# Results for tantalum-doped crystals: distance to the site's neighbours and change in volume per atom

This section reports calculated values of the distance to the site's neighbours and change in volume per atom for 8 tantalum-doped crystals. All calculations were carried out in UPET at the PET-OMat-S level.

| crystal | crystal structure | defect | mean distance to neighbours (Å) | change in volume (%) |
|---|---|---|---|---|
| ScTiCo4 | F-43m | Ta-doped, cell of 24 atoms | 2.8342 | 0.2 |
| W2Mo5 | C2/m | Ta-doped, cell of 28 atoms | 2.7682 | 0.5 |
| HfCu2P2 | P-3m1 | Ta-doped, cell of 30 atoms | 2.6275 | -0.9 |
| NbN | I4_1md | Ta-doped, cell of 36 atoms | 2.2326 | -0.1 |
| Ti2Si3C5 | P3m1 | Ta-doped, cell of 30 atoms | 2.0387 | 0.6 |
| TiNiO3 | R-3 | Ta-doped, cell of 40 atoms | 2.0103 | 1.0 |
| MgTiO3 | R3c | Ta-doped, cell of 40 atoms | 1.9184 | 0.5 |
| MoPbO4 | I4_1/a | Ta-doped, cell of 24 atoms | 1.8808 | -0.8 |

Within this set, the distance to the site's neighbours shows no evident dependence on the change in volume per atom. The 4 crystals that contain titanium have a mean change in volume per atom of 0.6 %, compared with -0.3 % for the remaining ones. The change in volume per atom ranges from -0.9 % for Ta-doped HfCu2P2 to 1.0 % for Ta-doped TiNiO3.